The values in the table are not measured but calculated: defect formation energy and maximum gap near the Fermi level for 19 oxygen vacancies, obtained with r2SCAN in VASP.

| crystal | crystal structure | defect | defect formation energy (eV) | max. gap near the Fermi level (eV) |
|---|---|---|---|---|
| YAlO3 | Pnma | O vacancy (4-fold site), cell of 39 atoms | 7.2 | 2.987 |
| Y2ScAlO6 | R3 | O vacancy (next to 1 Al, 1 Sc and 2 Y), cell of 39 atoms | 7.1 | 3.008 |
| ZnCr2O4 | I4_1/amd | O vacancy, cell of 27 atoms | 5.3 | 1.714 |
| MgO | zinc blende | O vacancy, cell of 31 atoms | 6.8 | 2.662 |
| CdO | zinc blende | O vacancy, cell of 31 atoms | 2.6 | 1.297 |
| HfTiGe2O8 | Immm | O vacancy (next to 1 Ge, 1 Hf and 1 Ti), cell of 35 atoms | 5.3 | 1.685 |
| Na2Zn2O3 | P2_1/c | O vacancy (3-fold site), cell of 27 atoms | 4.0 | 2.043 |
| TeO2 | P4_12_12 | O vacancy, cell of 23 atoms | 1.1 | 1.870 |
| ZrO2 | Pca2_1 | O vacancy (4-fold site), cell of 23 atoms | 0.7 | 2.468 |
| Ga3InO6 | Cm | O vacancy (site 2 of 6), cell of 29 atoms | 4.4 | 2.612 |
| MgZnO2 | Cm | O vacancy (site 5 of 8), cell of 31 atoms | 5.3 | 1.979 |
| SrSc2O4 | Cmcm | O vacancy (next to 4 Sc), cell of 41 atoms | 7.1 | 2.337 |
| K3NbO8 | I-42m | O vacancy (3-fold site), cell of 23 atoms | −0.1 | 3.207 |
| Ta3NbN4O4 | Cm | O vacancy (site 4 of 4), cell of 35 atoms | 6.1 | 1.658 |
| MgZn2Cd3O6 | P3m1 | O vacancy (site 5 of 6), cell of 35 atoms | 2.2 | 0.861 |
| GeBi2O5 | Cmc2_1 | O vacancy (1-fold site), cell of 31 atoms | 3.1 | 2.786 |
| Si3GeO8 | P2/m | O vacancy (site 2 of 4), cell of 47 atoms | 4.8 | 3.767 |
| Si2GeSnO8 | Pm | O vacancy (site 7 of 8), cell of 47 atoms | 3.7 | 3.368 |
| TiO2 | Pbcn | O vacancy, cell of 23 atoms | 5.9 | 2.541 |

The largest maximum gap near the Fermi level in the table is that of the O vacancy in Si3GeO8, at 3.767 eV. At the other end stands the O vacancy in MgZn2Cd3O6, with 0.861 eV. For this set, the maximum gap near the Fermi level and the defect formation energy appear to be unrelated. Averaged over the 4 crystals that contain zinc, the maximum gap near the Fermi level is 1.649 eV, against 2.550 eV for the remaining crystals. All defects here are neutral. Their energies refer to atoms exchanged with the pure elements.